## Net spin moment per atom and formation energy of crystals that contain carbon

Here we list 10 crystals that contain carbon together with their net spin moment per atom and formation energy. The values are results of PBE calculations that we run in VASP. The column for mean atomic mass comes from the formula alone.

```
crystal,net moment per atom (μB),formation energy (eV/atom),mean atomic mass (u)
LuMn3CoC (P6/mmm),1.173,-0.093,68
Hf3Cr3CN5 (P3m1),0.604,-0.962,64
Nb4Fe2C (Fd-3m),0.484,-0.232,71
Ca4Fe3B2C3 (C2/m),0.477,0.106,32
Co3W3C (Fd-3m),0.458,-0.015,106
MnAl3BC2 (P6_3/mmc),0.354,0.362,24
K2VCS (P-6m2),0.315,0.189,35
Sc2Fe5C4 (Pbam),0.005,-0.053,38
V2Al3C4 (P6_3/mmc),0.000,-0.112,26
Ta4NiC3 (P6_3/mmc),0.000,-0.482,102
```

A nearly equal net spin moment per atom (0.484 μB for Nb4Fe2C, 0.477 μB for Ca4Fe3B2C3) does not bring a similar mean atomic mass here, since the values are 71 u and 32 u. Across the table, net spin moment per atom and mean atomic mass vary without a clear pattern between them.